We report the formation energy and mean nearest-neighbour distance of 19 crystals that contain ruthenium. All values were computed with PBE in GPAW 26.7.0.

| crystal | structure | formation energy (eV/atom) | mean nearest-neighbour distance (Å) |
|---|---|---|---|
| Cd3CoAgRu3 | P4mm | 0.338 | 2.7006 |
| CoNiRu2 | P4/mmm | 0.296 | 2.5326 |
| NiCu2Ru | Pmm2 | 0.166 | 2.5424 |
| MnRuSn4 | I422 | −0.078 | 2.8051 |
| AlNiIrRu | R3m | −0.126 | 2.4627 |
| AlRu3 | Immm | −0.128 | 2.5323 |
| RuWSi2 | Heusler | −0.135 | 2.6017 |
| AlCo2Ru | Heusler | −0.148 | 2.5354 |
| TaRu3 | P6_3/mmc | −0.172 | 2.7179 |
| CoPdRu2Si8 | P4mm | −0.293 | 2.4068 |
| NiRu2Si6 | P-3m1 | −0.298 | 2.4057 |
| PdRuGe2 | P2_1 | −0.316 | 2.5074 |
| MnGaPtRu | F-43m | −0.347 | 2.6446 |
| CoNiRuSi6 | I4mm | −0.371 | 2.3478 |
| CoNi2RuSi8 | P4mm | −0.377 | 2.3437 |
| Co3RuSi8 | Cmmm | −0.387 | 2.3303 |
| Al6Ni2Ru | P-3m1 | −0.391 | 2.4672 |
| NiRuSiGe | P2_1 | −0.416 | 2.4200 |
| RuSi | P2_13 | −0.609 | 2.4000 |

The formation energy reaches its maximum of 0.338 eV/atom for Cd3CoAgRu3. Its minimum, −0.609 eV/atom, belongs to RuSi. Crystals with a larger mean nearest-neighbour distance tend to have a higher formation energy. The trend is not strict. An exception appears for MnGaPtRu and AlNiIrRu. Their mean nearest-neighbour distances are 2.6446 Å and 2.4627 Å, so the mean nearest-neighbour distance of MnGaPtRu is larger. Their formation energies are −0.347 eV/atom and −0.126 eV/atom, so the formation energy of MnGaPtRu is lower. With mean nearest-neighbour distances of 2.7006 Å and 2.7179 Å, Cd3CoAgRu3 and TaRu3 are almost equal in mean nearest-neighbour distance. Their formation energies, 0.338 eV/atom and −0.172 eV/atom, are well apart.